The table below lists defect formation energy and outward shift of the neighbours for 9 point defects in crystals that contain arsenic. These are calculated values, obtained with PBE using CP2K.

```
crystal	crystal structure	defect	defect formation energy (eV)	mean outward shift of neighbours (Å)
Al4AsP3	P-43m	As-on-Al antisite, cell of 32 atoms	2.59	0.140
GaInAsP	I2_12_12_1	P-on-Ga antisite, cell of 32 atoms	2.18	-0.018
NaCuAs	P6_3/mmc	Na vacancy, cell of 23 atoms	2.11	-0.007
In4As3P	Amm2	As-on-In antisite (next to 2 As and 2 P), cell of 32 atoms	1.63	-0.025
Pd2PbAs2	P4/nmm	Pb vacancy, cell of 29 atoms	0.86	-0.019
Rb6AsP	P-6m2	Rb vacancy (next to 3 As, 1 P and 7 Rb), cell of 23 atoms	0.48	-0.210
In3AsP2	P3m1	P-on-As antisite, cell of 24 atoms	-0.08	-0.060
Ga3InAsP3	P3m1	P-on-As antisite, cell of 32 atoms	-0.15	-0.062
Al2SbAs	R3m	As-on-Sb antisite, cell of 28 atoms	-0.71	-0.141
```

In most cases, a crystal whose outward shift of the neighbours is larger also has a defect formation energy that is higher. The P-on-As antisite in Ga3InAsP3 and the Rb vacancy in Rb6AsP are a case where the trend breaks. Although the P-on-As antisite in Ga3InAsP3 has the larger outward shift of the neighbours, at −0.062 Å versus −0.210 Å, its defect formation energy is lower, at −0.15 eV versus 0.48 eV.

The defects are neutral, and their energies are for atoms exchanged with the pure elements.